Using UPET with PET-OMat-S, we calculated the formation energy and lattice parameter a of 8 crystals of space group Pm-3m that contain nitrogen. The table summarizes the values.

| crystal | formation energy (eV/atom) | a (Å) |
|---|---|---|
| ScHf3N4 | −1.898 | 4.53 |
| TlSn3N | 0.421 | 4.90 |
| Sc3TiN4 | −1.905 | 4.44 |
| ScIn3N4 | −0.256 | 4.67 |
| Ho3YN4 | −1.803 | 4.88 |
| Ti3AlN | −0.981 | 4.13 |
| Mg4N | −0.200 | 4.41 |
| TiMo3N4 | −0.526 | 4.31 |

Of the crystals in the table, TlSn3N has the largest lattice parameter a, at 4.90 Å, and Ti3AlN has the smallest, at 4.13 Å. No consistent pattern links the formation energy to the lattice parameter a here. The mean lattice parameter a is 4.29 Å for the 3 crystals that contain titanium, and 4.68 Å for all the others.